### A table of band gap and electron affinity for films with (110) faces

We calculated the band gap and electron affinity of 8 films with (110) faces with PBE+D3(BJ). The calculations used GPAW 26.7.0. The table gives the results. The structures come from an earlier relaxation with LDA.

| crystal | crystal structure | film | band gap (eV) | electron affinity (eV) |
|---|---|---|---|---|
| GaSb(110) | zinc blende | 10.7 Å | 0.5 | 3.982 |
| BeSe(110) | zinc blende | 9.0 Å | 4.2 | 1.653 |
| Mg3Cd2O5(110) | – | 8 Å, Cd at the surface | 0.9 | 4.336 |
| SiO2(110) | C222_1 | 12.9 Å | 2.3 | 4.425 |
| Si2N2O(110) | Cmc2_1 | 4.7 Å | 3.5 | 3.057 |
| ZnSnP2(110) | I-42d | 7.9 Å | 0.7 | 4.465 |
| MgO(110) | – | 8 Å, Mg at the surface | 2.8 | 2.601 |
| SiS2(110) | I-42d | 17.1 Å | 2.4 | 4.298 |

The band gap largely runs against the electron affinity. Crystals with a larger electron affinity mostly show a smaller band gap. Compare SiO2(110) with GaSb(110). The electron affinity of SiO2(110) is larger, at 4.425 eV against 3.982 eV. But its band gap is larger, at 2.3 eV against 0.5 eV. The band gap ranges from 0.5 eV for GaSb(110) to 4.2 eV for BeSe(110).